**Maximum gap near the Fermi level, distance to the site's neighbours and change in volume per atom for point defects in crystals that contain germanium**

This table holds maximum gap near the Fermi level, distance to the site's neighbours and change in volume per atom of 16 point defects in crystals that contain germanium. None of it is measured. I calculated everything with PBEsol in the unnamed code.

```
crystal      crystal structure                      defect  max. gap near the Fermi level (eV)  mean distance to neighbours (Å)  change in volume (%)
ZnGeN2                  Pna2_1   V-doped, cell of 32 atoms                                 2.1                            1.872                   0.2
Si3Ge3N8                    Pm  Bi-doped, cell of 28 atoms                                 1.2                            2.129                   3.3
MgZnGe2O6                   R3   H-doped, cell of 40 atoms                                 3.1                            2.045                   1.5
Ge3N4                   P6_3/m  Se-doped, cell of 42 atoms                                 1.2                            1.988                   0.6
Mg2SiGeN4                 P2_1  Al-doped, cell of 32 atoms                                 3.1                            1.926                   0.2
MgGeP2                   I-42d  Ga-doped, cell of 40 atoms                                 1.3                            2.348                   0.1
Si3Ge                     P3m1  Al-doped, cell of 36 atoms                                 0.2                            2.433                   0.6
La2MgGeO6                  R-3  Bi-doped, cell of 70 atoms                                 2.1                            2.151                   3.0
HfGeO4                  P6_3mc   H-doped, cell of 36 atoms                                 3.1                            1.942                   0.7
SiGe               zinc blende   P-doped, cell of 32 atoms                                 0.5                            2.338                  -1.2
Na2Ge3P3                  C2/m  Ca-doped, cell of 32 atoms                                 0.9                            3.329                  -0.6
GeBi2O5                 Cmc2_1  Sb-doped, cell of 32 atoms                                 1.3                            1.993                   3.0
Si3GeO8                   P2/m  Al-doped, cell of 48 atoms                                 3.9                            1.871                   0.9
ZnCu2GeS4               Pmn2_1  As-doped, cell of 32 atoms                                 0.4                            2.350                   1.0
Ag2GeS3                 Cmc2_1  Bi-doped, cell of 36 atoms                                 0.5                            2.643                   1.7
BaLiAgGeSe4                I-4  In-doped, cell of 32 atoms                                 0.7                            2.563                   0.6
```

- Where the maximum gap near the Fermi level is larger, the distance to the site's neighbours is mostly smaller.
- Bi-doped La2MgGeO6 and Se-doped Ge3N4 go against this. Bi-doped La2MgGeO6 has the larger maximum gap near the Fermi level (2.1 eV against 1.2 eV), yet its distance to the site's neighbours is larger: 2.151 Å against 1.988 Å.
- Ca-doped Na2Ge3P3 has the largest distance to the site's neighbours in the table, 3.329 Å. Al-doped Si3GeO8 has the smallest, 1.871 Å.